# Calculated volume per atom and density for crystals of two elements

This table covers 9 crystals of two elements. Its columns hold the volume per atom and density, which we obtain from revPBE+D3 calculations in VASP 6.6.1. We obtain the mean atomic mass from the formula alone, not from the calculations.

<table>
<tr><th>crystal</th><th>volume per atom (Å³)</th><th>density (g/cm³)</th><th>mean atomic mass (u)</th></tr>
<tr><td>Au2Pb (cubic Laves)</td><td>22.1</td><td>15.0</td><td>200.4</td></tr>
<tr><td>PdBi2 (C2/m)</td><td>24.8</td><td>11.7</td><td>174.8</td></tr>
<tr><td>GaAs (zinc blende)</td><td>23.2</td><td>5.2</td><td>72.3</td></tr>
<tr><td>GaAs (wurtzite)</td><td>23.3</td><td>5.2</td><td>72.3</td></tr>
<tr><td>Co2As (P-6m2)</td><td>11.7</td><td>9.1</td><td>64.3</td></tr>
<tr><td>RhH (zinc blende)</td><td>8.5</td><td>10.1</td><td>52.0</td></tr>
<tr><td>GaF (zinc blende)</td><td>25.1</td><td>2.9</td><td>44.4</td></tr>
<tr><td>NbB2 (P6/mmm)</td><td>9.0</td><td>7.0</td><td>38.2</td></tr>
<tr><td>ScF3 (ReO3 type)</td><td>17.0</td><td>2.5</td><td>25.5</td></tr>
</table>

The density ranges from 2.5 g/cm³ for ScF3 to 15.0 g/cm³ for Au2Pb. On the whole, the crystals with the higher mean atomic mass also have the higher density. GaAs (zinc blende) and RhH break the tendency. The mean atomic mass is higher for GaAs (zinc blende) (72.3 u, against 52.0 u), while the density is lower for GaAs (zinc blende) (5.2 g/cm³, against 10.1 g/cm³). Why is GaAs (zinc blende) less dense than RhH although its atoms are heavier? Density equals mean atomic mass over volume per atom, and the volume per atom of GaAs (zinc blende) is 23.2 Å³, against 8.5 Å³ for RhH. That larger volume more than makes up for the heavier atoms. The mean density comes to 4.4 g/cm³ for the 3 crystals that contain gallium, against 9.2 g/cm³ for the rest.